Computed volume per atom and density for crystals of space group Cmmm

The table below collects the volume per atom and density for 15 crystals of space group Cmmm, computed with PET-MAD-S 1.6 in UPET. One column doesn't come from the calculations at all. The mean atomic mass follows directly from each formula.

```
crystal    volume per atom (Å³)  mean atomic mass (u)  density (g/cm³)
VGaS4                    18.859                  41.5            3.653
CrMoO6                   13.729                  30.5            3.688
Sc3AlN4                  10.578                  27.2            4.275
SrLa                     42.574                 113.3            4.418
Co3NiSi8                 12.546                  38.3            5.075
VInO4                    11.208                  38.3            5.673
RbNb2O5                  12.809                  43.9            5.692
La2TaAlO7                14.212                  54.3            6.349
CuGe3Te4                 24.812                  99.0            6.624
Ga3AlN4                   9.073                  36.5            6.685
Zr3HfN4                  12.032                  63.5            8.767
Hf3WO8                   12.263                  70.6            9.561
VW3                      15.373                 150.6           16.268
AgW3                     16.228                 164.8           16.868
TaNbW12                  16.211                 177.1           18.145
```

Nothing in the table has a volume per atom above that of SrLa, 42.574 Å³, or below that of Ga3AlN4, 9.073 Å³. There's a trend here: go to a higher mean atomic mass and the volume per atom tends to be larger too. Not every pair fits. With 63.5 u, Zr3HfN4 has a higher mean atomic mass than CrMoO6 (30.5 u), and still its volume per atom of 12.032 Å³ is smaller than that of CrMoO6, 13.729 Å³.